### Crystals of space group Fm-3m that contain oxygen: calculated density, lattice parameter a and minimum direct gap

For 10 crystals of space group Fm-3m that contain oxygen, density, lattice parameter a and minimum direct gap were computed using PBEsol in GPAW, and the results are collected below.

| crystal | density (g/cm³) | a (Å) | minimum direct gap (eV) |
|---|---|---|---|
| Sr2TiSnO6 | 5.8 | 7.96 | 3.20 |
| CaSn2PbO6 | 7.3 | 8.08 | 1.66 |
| Ba2MgWO6 | 7.3 | 8.09 | 2.93 |
| Mg2NbAlO6 | 4.1 | 7.57 | 1.69 |
| Sr2MgWO6 | 6.5 | 7.90 | 2.90 |
| Ca2ZrTiO6 | 4.2 | 7.94 | 2.47 |
| Ba2ZnMoO6 | 6.7 | 8.07 | 2.36 |
| BaTi2PbO6 | 7.2 | 7.91 | 1.91 |
| SrHf2PbO6 | 8.9 | 8.24 | 3.17 |
| Sr2ZnWO6 | 6.9 | 7.93 | 3.09 |

In general, density and lattice parameter a go up together here, with a few departures. Not every pair fits. BaTi2PbO6 has 7.2 g/cm³ for the density and Sr2TiSnO6 has 5.8 g/cm³, but the lattice parameter a of BaTi2PbO6 (7.91 Å) is smaller than that of Sr2TiSnO6 (7.96 Å). Averaged over the 3 crystals that contain magnesium, the lattice parameter a is 7.85 Å, against 8.02 Å for the rest. At 8.24 Å, the lattice parameter a of SrHf2PbO6 is the largest in the set, while Mg2NbAlO6 sits at the bottom with 7.57 Å.